Included here are 7 point defects in crystals that contain silicon, each with its gap between filled and empty levels, outward shift of the neighbours and maximum shift of a host atom. The calculations were carried out in GPAW at the PBE level.

\begin{tabular}{lrrrrr}
\hline
crystal & crystal structure & defect & gap between filled and empty levels (eV) & mean outward shift of neighbours (Å) & max. shift of a host atom (Å) \\
\hline
Si7Ge3 & Cm & Si vacancy (site 2 of 7), cell of 29 atoms & 0.000 & -0.3 & 0.666 \\
Si3Ge & R-3m & Ge vacancy, cell of 31 atoms & 0.000 & -0.1 & 0.160 \\
VCoSi & half-Heusler & Co-on-V antisite, cell of 24 atoms & 0.032 & 0.0 & 0.015 \\
SiGe3 & R-3m & Ge-on-Si antisite, cell of 32 atoms & 0.201 & 0.0 & 0.044 \\
Si3Ge5 & P3m1 & Si vacancy (site 1 of 3), cell of 31 atoms & 0.000 & -0.1 & 0.359 \\
Si7Ge & P-43m & Ge-on-Si antisite (next to 1 Ge and 3 Si), cell of 32 atoms & 0.418 & 0.0 & 0.043 \\
Si5Ge & P3m1 & Ge-on-Si antisite (site 4 of 10), cell of 48 atoms & 0.525 & 0.0 & 0.047 \\
\hline
\end{tabular}

In most cases, the entries with a larger outward shift of the neighbours are also those with a larger gap between filled and empty levels.